**A table of volume per atom and maximum atomic spin moment for crystals that contain chlorine**

This table lists the volume per atom and maximum atomic spin moment of 11 crystals that contain chlorine. The values were calculated with PBEsol in GPAW.

```json
[
  {"crystal": "CuPb2H4Cl2O4 (P4mm)", "volume per atom (Å³)": 14.264, "max. spin moment of an atom (μB)": 0.615},
  {"crystal": "CaTiCl5 (C2/c)", "volume per atom (Å³)": 25.655, "max. spin moment of an atom (μB)": 0.761},
  {"crystal": "NiCuCl4 (Cmmm)", "volume per atom (Å³)": 18.713, "max. spin moment of an atom (μB)": 1.084},
  {"crystal": "Ba2NiI2Cl4 (I4/mmm)", "volume per atom (Å³)": 34.190, "max. spin moment of an atom (μB)": 1.386},
  {"crystal": "RbNiCl3 (P6_3/mmc)", "volume per atom (Å³)": 23.791, "max. spin moment of an atom (μB)": 1.444},
  {"crystal": "Ca2CoCl2O2 (I4/mmm)", "volume per atom (Å³)": 15.492, "max. spin moment of an atom (μB)": 1.892},
  {"crystal": "ZrVCl6 (Fm-3m)", "volume per atom (Å³)": 28.619, "max. spin moment of an atom (μB)": 2.323},
  {"crystal": "FeCl2 (Pnn2)", "volume per atom (Å³)": 19.218, "max. spin moment of an atom (μB)": 3.273},
  {"crystal": "CrCl2 (Pnn2)", "volume per atom (Å³)": 21.257, "max. spin moment of an atom (μB)": 3.323},
  {"crystal": "MnIn2CdCl6 (R3)", "volume per atom (Å³)": 27.544, "max. spin moment of an atom (μB)": 4.281},
  {"crystal": "MnCdAg2Cl6 (R3)", "volume per atom (Å³)": 22.297, "max. spin moment of an atom (μB)": 4.288}
]
```

In this table, the volume per atom and the maximum atomic spin moment are not clearly related. Of the crystals in the table, 3 contain nickel. Their mean maximum atomic spin moment is 1.305 μB. The mean maximum atomic spin moment of all others is 2.595 μB.